### On the band gaps of crystals of space group P2_1/c

The table lists the band gaps of 9 crystals of space group P2_1/c, calculated with PBEsol in Quantum ESPRESSO. The column of mean atomic mass follows from the chemical formula and was not calculated.

| crystal | mean atomic mass (u) | band gap (eV) |
|---|---|---|
| LiLa2TaO6 | 56.17 | 3.95 |
| OsSbSe | 130.32 | 1.15 |
| MgNiTe4 | 98.90 | 0.00 |
| ZrNF | 41.41 | 2.11 |
| TiWO4 | 49.28 | 0.00 |
| LiAgF4 | 31.80 | 1.61 |
| TiNbS4 | 44.84 | 0.00 |
| AgP2 | 56.61 | 0.56 |
| VO2 | 27.65 | 0.00 |

The mean atomic mass does not follow the band gap in any recognisable way within this table.